The table below lists formation energy and minimum optical phonon frequency for 9 crystals of space group P3m1. All values were calculated with SevenNet-0 in SevenNet.

| crystal | formation energy (eV/atom) | min. optical phonon at Γ (cm⁻¹) |
|---|---|---|
| Al3NiCu | -0.434 | 110 |
| In2CO | -0.103 | 77 |
| Fe2Co5Cu3 | 0.066 | 27 |
| MgHfN2 | -1.404 | 125 |
| CuAgSn2 | 0.165 | 27 |
| ZrTiGeO6 | -2.391 | -104 |
| InAuPdSn | -0.383 | 54 |
| Ba2TeO | -1.897 | 31 |
| Cu5AuBr6 | -0.272 | -60 |

For minimum optical phonon frequency, MgHfN2 is at the top with 125 cm⁻¹. ZrTiGeO6 is at the bottom with -104 cm⁻¹. Sorting by minimum optical phonon frequency doesn't bring the formation energy into any clear order.

Please read the negative entries in the phonon table as imaginary frequencies. Each of them shows that the structure is not stable in this form.